# Survey of change in volume per atom, gap between filled and empty levels and maximum atomic spin moment across point defects in crystals that contain silicon

We consider 10 point defects in crystals that contain silicon. Their change in volume per atom, gap between filled and empty levels and maximum atomic spin moment were computed in VASP at the LDA level and are listed below.

| crystal | crystal structure | defect | change in volume (%) | gap between filled and empty levels (eV) | max. spin moment of an atom (μB) |
|---|---|---|---|---|---|
| MgSiO3 | C2/m | N-doped, cell of 30 atoms | 1.12 | 0.23 | 0.50 |
| SnSiO4 | Pc | B-doped, cell of 24 atoms | -8.73 | 0.82 | 0.43 |
| Na2SiO3 | Cmc2_1 | P-doped, cell of 36 atoms | 5.54 | 0.56 | 0.32 |
| La2Si3O9 | P6_3/m | B-doped, cell of 28 atoms | -3.29 | 0.22 | 0.30 |
| Si2GeN4 | P2_1/m | S-doped, cell of 28 atoms | 3.00 | 0.00 | 0.28 |
| Hf2SiSnO8 | I-4m2 | Bi-doped, cell of 48 atoms | 1.31 | 0.24 | 0.16 |
| Li2Si2O5 | Ccc2 | Cl-doped, cell of 36 atoms | 4.29 | 0.02 | 0.16 |
| Si2N2O | Cmc2_1 | Cl-doped, cell of 30 atoms | 3.65 | 0.05 | 0.15 |
| Ag2SiTeO6 | R3 | Bi-doped, cell of 40 atoms | 2.91 | 0.00 | 0.11 |
| Si2CO6 | C2 | Al-doped, cell of 36 atoms | 6.15 | 0.00 | 0.11 |

The maximum atomic spin moment and the gap between filled and empty levels tend to rise together. Where the maximum atomic spin moment is larger, the gap between filled and empty levels is mostly larger too. Not every pair follows this. S-doped Si2GeN4 has a maximum atomic spin moment of 0.28 μB, and Cl-doped Si2N2O one of 0.15 μB. The gap between filled and empty levels of S-doped Si2GeN4 is smaller, however, at 0.00 eV compared with 0.05 eV.